## Table of band gap and volume per atom for crystals of two elements

For 8 crystals of two elements, the band gap and volume per atom were calculated with PBE+D3(BJ) in VASP 6.6.1 and are given in the table.

<table>
<tr><th>crystal</th><th>band gap (eV)</th><th>volume per atom (Å³)</th></tr>
<tr><td>AgI2 (CdI2 type)</td><td>0.0</td><td>30.67</td></tr>
<tr><td>MoS2 (R3m)</td><td>0.8</td><td>17.20</td></tr>
<tr><td>CsCl (CsCl type)</td><td>5.3</td><td>35.04</td></tr>
<tr><td>TiAl3 (Cu3Au type)</td><td>0.0</td><td>15.11</td></tr>
<tr><td>AgI (P6_3mc)</td><td>1.4</td><td>31.10</td></tr>
<tr><td>LaB6 (Pm-3m)</td><td>0.0</td><td>10.01</td></tr>
<tr><td>AgCl (rock salt)</td><td>0.9</td><td>20.86</td></tr>
<tr><td>TiAl (WC type)</td><td>0.0</td><td>15.96</td></tr>
</table>

Crystals with a larger volume per atom tend to have a larger band gap as well. AgI2 does not follow this tendency. Compared with MoS2, it has the larger volume per atom (30.67 Å³ against 17.20 Å³), but the smaller band gap (0.0 eV against 0.8 eV).